Calculated densities of states near the Fermi level of crystals of the NiAs type that contain antimony

Calculations with PBE in FLEUR provide the densities of states near the Fermi level of 6 crystals of the NiAs type that contain antimony, which are set out in the table below. Structural relaxation had been performed earlier with PBEsol, and the resulting crystal structures were used as they were. The mean atomic mass listed in the table is not a result of the calculations but follows directly from the chemical formula.

| crystal | DOS within 0.2 eV of the Fermi level (states/eV per atom) | mean atomic mass (u) |
|---|---|---|
| FeSb | 0.84 | 88.8 |
| NiSb | 0.51 | 90.2 |
| PdSb | 0.45 | 114.1 |
| AgSb | 0.43 | 114.8 |
| PtSb | 0.44 | 158.4 |
| BiSb | 0.43 | 165.4 |

The series NiSb 0.51 states/eV per atom, PdSb 0.45 states/eV per atom, PtSb 0.44 states/eV per atom replaces one element by its heavier counterparts in the same group, and with each replacement the density of states near the Fermi level decreases. In most cases, a crystal whose mean atomic mass is higher than that of another has the lower density of states near the Fermi level of the two, though some pairs depart from this pattern. The comparison between PtSb and AgSb does not fit this picture. The mean atomic mass of PtSb is 158.4 u, higher than the 114.8 u of AgSb, but the density of states near the Fermi level of PtSb is higher, at 0.44 states/eV per atom compared with 0.43 states/eV per atom. A close match in mean atomic mass does not guarantee a similar density of states near the Fermi level: FeSb and NiSb, with 88.8 u and 90.2 u, have a density of states near the Fermi level of 0.84 states/eV per atom and 0.51 states/eV per atom respectively.